# Overview of minimum optical phonon frequency and elastic constant C33 for crystals of space group P4/mmm that contain ruthenium

Below are 13 crystals of space group P4/mmm that contain ruthenium with their minimum optical phonon frequency and elastic constant C33, as calculated in MACE 0.3.16 with MACE-MPA-0.

| crystal | min. optical phonon at Γ (cm⁻¹) | C33 (GPa) |
|---|---|---|
| La3Al2RuO9 | 37.2 | 323.9 |
| GaCo4Ru3 | 97.8 | 288.6 |
| TaCoRu2 | 90.9 | 392.9 |
| Co2RhRu | 115.0 | 319.7 |
| Co2RuMo | 121.8 | 396.8 |
| Nb2PtRu | 70.4 | 321.4 |
| NbCoRu2 | 88.3 | 359.4 |
| Ta2RuW | 110.5 | 473.9 |
| Sr2RuPbO6 | -117.0 | 210.3 |
| KLaRu2S6 | -45.8 | 174.5 |
| KRu2BiO6 | -113.3 | 301.5 |
| Nb2CoRu | -25.8 | 237.7 |
| RbLaRu2O6 | 38.9 | 286.2 |

In terms of elastic constant C33, KLaRu2S6 sits at the low end with 174.5 GPa and Ta2RuW at the high end with 473.9 GPa. There is a rough trend that the elastic constant C33 is higher where the minimum optical phonon frequency is higher. The trend breaks for GaCo4Ru3 and La3Al2RuO9. GaCo4Ru3 has a minimum optical phonon frequency of 97.8 cm⁻¹ and La3Al2RuO9 one of 37.2 cm⁻¹, yet the elastic constant C33 is 288.6 GPa for GaCo4Ru3 and 323.9 GPa for La3Al2RuO9, so lower for GaCo4Ru3.

If you see a negative frequency in the phonon table, that is an imaginary mode, and it means the structure is not stable in the form given here.